In this experiment the refractive index, birefringence and density of 7 crystals that contain oxygen were computed with PBEsol, and the unnamed code was used for all runs. The table collects the results.

| crystal | structure | long-wavelength refractive index | birefringence, extraordinary less ordinary index | density (g/cm³) |
|---|---|---|---|---|
| Al11InO17 | P6_3/mmc | 1.8 | 0.02 | 3.639 |
| BeO | zinc blende | 1.8 | 0.00 | 3.030 |
| Ba2LuSbO6 | Fm-3m | 2.1 | 0.00 | 7.661 |
| La2O3 | P-3m1 | 2.2 | -0.02 | 6.778 |
| Zn4Si3GeO12 | R3 | 2.1 | -0.03 | 5.830 |
| LuAl2BiO6 | P4/mmm | 2.5 | -0.05 | 8.719 |
| Hf3SnO8 | P-4m2 | 2.3 | -0.09 | 9.742 |

As a rule, where the density is higher, the refractive index is higher too. Compare Ba2LuSbO6 with La2O3: although Ba2LuSbO6 has the higher density, 7.661 g/cm³ as opposed to 6.778 g/cm³, its refractive index (2.1) is lower than that of La2O3 (2.2). In the density column, the top value is found for Hf3SnO8 and the bottom value for BeO, 9.742 g/cm³ and 3.030 g/cm³ respectively.